**Minimum direct gaps of crystals of four elements: calculated values**

For 10 crystals of four elements, the minimum direct gaps were calculated with GPAW 26.7.0 at the LDA level. The results are given in the table. Prior to these calculations, the structures were relaxed with r2SCAN. Unlike the other quantities, the mean atomic mass follows from the composition alone and was not obtained from the calculations.

| crystal | minimum direct gap (eV) | mean atomic mass (u) |
|---|---|---|
| Cs2SiCl2F4 (I4/mmm) | 5.123 | 49.0 |
| LaLuAl2O6 (I-42m) | 3.730 | 46.4 |
| TiSnPb2O6 (R3m) | 2.632 | 67.7 |
| Cs2AgBiCl6 (Fm-3m) | 2.596 | 79.5 |
| BaSr2Ti3O9 (P4/mmm) | 2.032 | 40.0 |
| TaNbAg2O6 (R3) | 1.958 | 58.6 |
| Zn3SiGe2N6 (C2/m) | 1.028 | 37.8 |
| Rb2InAgCl6 (Fm-3m) | 0.724 | 60.6 |
| Sc2ZnGeO6 (P-6m2) | 0.353 | 32.4 |
| SiSn2PbO8 (Cmmm) | 0.302 | 50.1 |

For the crystals listed, the mean atomic mass does not follow the minimum direct gap in any evident way. Among the crystals listed, the minimum direct gap is largest for Cs2SiCl2F4, at 5.123 eV, and smallest for SiSn2PbO8, at 0.302 eV.

Whether all of these crystals can be made is not shown by calculations of this kind, and some of them exist only on paper.